The distance to the site's neighbours and change in volume per atom of platinum-doped crystals from calculation

For 7 platinum-doped crystals, the distance to the site's neighbours and change in volume per atom were computed with LAMMPS 22 Jul 2025 using EAM. The values are collected in the table below.

| crystal | crystal structure | defect | mean distance to neighbours (Å) | change in volume (%) |
|---|---|---|---|---|
| Cu3Ag3Au2 | P4mm | Pt-doped, cell of 32 atoms | 2.73 | -0.74 |
| Ti | hcp | Pt-doped, cell of 36 atoms | 2.91 | -0.62 |
| Ag3Au | Cu3Au type | Pt-doped, cell of 32 atoms | 2.85 | -0.60 |
| NiCu | P4/mmm | Pt-doped, cell of 32 atoms | 2.53 | -0.11 |
| AgAuPd2 | P2/m | Pt-doped, cell of 32 atoms | 2.80 | -0.10 |
| Fe3Co2Ni | P-3m1 | Pt-doped, cell of 36 atoms | 2.49 | -0.09 |
| Ni | fcc | Pt-doped, cell of 27 atoms | 2.51 | 0.46 |

Of the crystals listed, Pt-doped Ti has the largest distance to the site's neighbours, at 2.91 Å, and Pt-doped Fe3Co2Ni the smallest, at 2.49 Å. A larger distance to the site's neighbours generally goes along with a smaller change in volume per atom in this table. The tendency is not without exceptions. Thus Pt-doped Ag3Au has a larger distance to the site's neighbours than Pt-doped Cu3Ag3Au2 (2.85 Å against 2.73 Å), yet its change in volume per atom is larger: -0.60 % compared with -0.74 %. The 3 crystals that contain nickel have a mean distance to the site's neighbours of 2.51 Å, compared with 2.82 Å for the rest.